## The mean nearest-neighbour distance and effective electron mass of crystals that contain gallium

In the table, 8 crystals that contain gallium appear with their mean nearest-neighbour distance and effective electron mass. Each value was calculated with AM05 in VASP 6.6.1.

| crystal | structure | mean nearest-neighbour distance (Å) | electron mass (mₑ) |
|---|---|---|---|
| YV2GaO8 | I-4 | 1.807 | 3.01 |
| Ga2CdO4 | I-4 | 1.897 | 0.27 |
| LaAlGa2O6 | R3 | 1.974 | 0.33 |
| GaInP2 | P-4m2 | 2.420 | 0.09 |
| MgAlGaSe4 | I-4 | 2.435 | 0.20 |
| AlGa2As3 | Imm2 | 2.456 | 0.06 |
| AlGaInAs3 | C222_1 | 2.495 | 0.04 |
| Al2GaSb2As | P3m1 | 2.561 | 0.10 |

Crystals with a larger mean nearest-neighbour distance mostly had a smaller effective electron mass, though the tendency was not strict. For Al2GaSb2As compared with AlGa2As3, the tendency was reversed. The mean nearest-neighbour distance was 2.561 Å against 2.456 Å, while the effective electron mass was 0.10 mₑ against 0.06 mₑ, so Al2GaSb2As had the larger mean nearest-neighbour distance and still the larger effective electron mass.

The effective electron mass was largest for YV2GaO8 and smallest for AlGaInAs3, with values of 3.01 mₑ and 0.04 mₑ. We split the table into the 3 crystals that contain oxygen and the others. The mean effective electron mass was 1.20 mₑ for the first group and 0.10 mₑ for the second.